# Band gap, Poisson's ratio, density and maximum zone-centre phonon frequency without LO shift of crystals of space group Fm-3m

Below are 10 crystals of space group Fm-3m with their band gap, Poisson's ratio, density and maximum zone-centre phonon frequency without LO shift. We computed them with PBE, using VASP.

| crystal | band gap (eV) | Poisson's ratio | density (g/cm³) | max. phonon at Γ, no LO shift (cm⁻¹) |
|---|---|---|---|---|
| Cs2InAgBr6 | 0.213 | 0.42 | 4.561 | 156.5 |
| ZrZn3 | 0.000 | 0.36 | 7.250 | 203.0 |
| NbW3 | 0.000 | 0.31 | 16.188 | 239.7 |
| Sr6BiSbN2 | 0.265 | 0.17 | 5.115 | 367.3 |
| Li6CdCl8 | 4.184 | 0.26 | 2.541 | 371.3 |
| Sr6BiPN2 | 0.406 | 0.17 | 4.760 | 389.2 |
| Ba2YNbO6 | 3.019 | 0.26 | 5.967 | 775.2 |
| Sr2TiSnO6 | 3.037 | 0.25 | 5.566 | 789.2 |
| BaSrZr2O6 | 3.235 | 0.25 | 5.632 | 796.2 |
| NaLaTi2O6 | 1.777 | 0.26 | 4.950 | 837.5 |

Sr6BiSbN2 and Li6CdCl8 match closely in maximum zone-centre phonon frequency without LO shift, at 367.3 cm⁻¹ and 371.3 cm⁻¹. In band gap they differ clearly, at 0.265 eV and 4.184 eV. Crystals with a higher maximum zone-centre phonon frequency without LO shift mostly have a larger band gap as well. Not all crystals follow this. NaLaTi2O6 has a higher maximum zone-centre phonon frequency without LO shift than Li6CdCl8, 837.5 cm⁻¹ against 371.3 cm⁻¹. Its band gap, 1.777 eV, is still smaller than the 4.184 eV of Li6CdCl8. The 4 crystals that contain oxygen have a mean band gap of 2.767 eV. For the others, the mean is 0.845 eV.